**Table of elastic constant C44 and transverse speed of sound for crystals of two elements**

Values of elastic constant C44 and transverse speed of sound for 15 crystals of two elements are given below. They were computed with VASP 6.6.1 using LDA.

```
crystal     structure  C44 (GPa)  transverse speed of sound (km/s)
In2Cd    antifluorite          7                              0.94
HgF2         fluorite         14                              1.48
Al2Cd       CdI2 type         12                              1.71
Zn2Si    antifluorite         30                              2.05
K2S      antifluorite         10                              2.33
ZnSe         wurtzite         25                              2.34
Fe2Ni          I4/mmm        110                              2.61
InP          wurtzite         28                              2.61
LiZn            Fd-3m         58                              2.72
KH          rock salt         10                              2.78
TiC       zinc blende         56                              2.88
VZn3       Cu3Au type        105                              3.18
NiMo3           Pm-3n         85                              3.36
SnO2           rutile         94                              3.64
Ni3Si      Cu3Au type        153                              3.83
```

Of all entries, Ni3Si has the highest transverse speed of sound, at 3.83 km/s, and In2Cd the lowest, at 0.94 km/s. Transverse speed of sound and elastic constant C44 tend to rise together across the table. KH departs from the tendency relative to Zn2Si: transverse speed of sound 2.78 km/s against 2.05 km/s, elastic constant C44 10 GPa against 30 GPa. Its elastic constant C44 is thus lower although its transverse speed of sound is higher. The 3 crystals that contain nickel have a mean transverse speed of sound of 3.27 km/s. For the others, the mean is 2.39 km/s.